This table gives 12 crystals that contain silicon and their density and Debye temperature. All values come from vdW-DF-C09 calculations run in SIESTA.

| crystal | structure | density (g/cm³) | elastic Debye temperature (K) |
|---|---|---|---|
| Sr2SiO4 | I4/mmm | 5.28 | 586.0 |
| Ni3Si | Cu3Au type | 8.12 | 560.7 |
| CdMoSiO6 | P312 | 5.49 | 478.8 |
| LiGaSi | half-Heusler | 3.44 | 478.3 |
| SiGe | zinc blende | 3.82 | 449.7 |
| CaSiF6 | Fm-3m | 2.48 | 449.2 |
| Sr3SiO | Pm-3m | 4.10 | 367.8 |
| Si2GeSn | P-4m2 | 4.16 | 365.8 |
| HfPtSi | half-Heusler | 11.99 | 307.6 |
| SiSn | zinc blende | 4.41 | 307.1 |
| Cd2Si | antifluorite | 6.42 | 201.8 |
| Li2SiTe3 | Imm2 | 3.99 | 169.7 |

Sr2SiO4 has the highest Debye temperature in the table (586.0 K). The lowest belongs to Li2SiTe3 (169.7 K). No clear link between the density and the Debye temperature appears in these data.